**Crystals that contain arsenic, calculated densities of states near the Fermi level**

18 crystals that contain arsenic. Columns: densities of states near the Fermi level. Values calculated with PBEsol, run in GPAW. Structures relaxed beforehand with PBE. Mean atomic mass is not a calculated result. It follows from the formula.

| crystal | structure | DOS within 0.2 eV of the Fermi level (states/eV per atom) | mean atomic mass (u) |
|---|---|---|---|
| Ga3AsPN | P3m1 | 0.09 | 54.8 |
| NaFeNiAs2 | I-4m2 | 0.50 | 57.5 |
| GaNi2As | Pmn2_1 | 0.39 | 65.5 |
| NiAs | NiAs type | 0.60 | 66.8 |
| CoAs | Pnma | 0.68 | 66.9 |
| GaInAsN | P3m1 | 0.32 | 68.4 |
| RbFeNiAs2 | I-4m2 | 0.52 | 70.0 |
| In4AsN3 | Amm2 | 0.12 | 72.0 |
| BaFeCoAs2 | I-4m2 | 0.58 | 80.4 |
| CaPd2As2 | I4/mmm | 0.39 | 80.6 |
| BaNi2As2 | I4/mmm | 0.78 | 80.9 |
| BaCu2As2 | I4/mmm | 0.47 | 82.9 |
| AgAs2 | Pnnm | 0.26 | 85.9 |
| AgAs2 | I4/mcm | 0.38 | 85.9 |
| Cd3AsP | Cmme | 0.21 | 88.6 |
| InAs | rock salt | 0.61 | 94.9 |
| Sr2Ag2PbAs | P-6m2 | 0.43 | 112.2 |
| Ca2Hg2SbAs | P4mm | 0.18 | 113.0 |

BaNi2As2 has the highest density of states near the Fermi level in the table, 0.78 states/eV per atom. Ga3AsPN has the lowest, 0.09 states/eV per atom. Checked density of states near the Fermi level against mean atomic mass: no clear connection in these data. Similar density of states near the Fermi level, different mean atomic mass: NiAs (0.60 states/eV per atom, 66.8 u) and InAs (0.61 states/eV per atom, 94.9 u). Averaged over the 3 crystals that contain nitrogen, the density of states near the Fermi level is 0.18 states/eV per atom. Over the rest it is 0.47 states/eV per atom.